# Lattice parameters a of crystals of space group I4/mcm: calculated values

For 6 crystals of space group I4/mcm, the lattice parameters a were computed with r2SCAN in the unnamed code, and the results appear in the table. The average atomic mass came from the formula alone, not from the calculations.

| crystal | mean atomic mass (u) | a (Å) |
|---|---|---|
| CaPdF4 | 37 | 5.53 |
| Al2Cu | 39 | 6.01 |
| SrSnO3 | 51 | 5.67 |
| FeGe2 | 67 | 5.93 |
| Zr2Si | 70 | 6.63 |
| Hf2Si | 128 | 6.56 |

Broadly, the crystals with the larger lattice parameters a were also those with the higher mean atomic masses. Not every pair followed this tendency. Al2Cu had the larger lattice parameter a (6.01 Å against 5.67 Å for SrSnO3), yet its mean atomic mass was lower: 39 u against 51 u.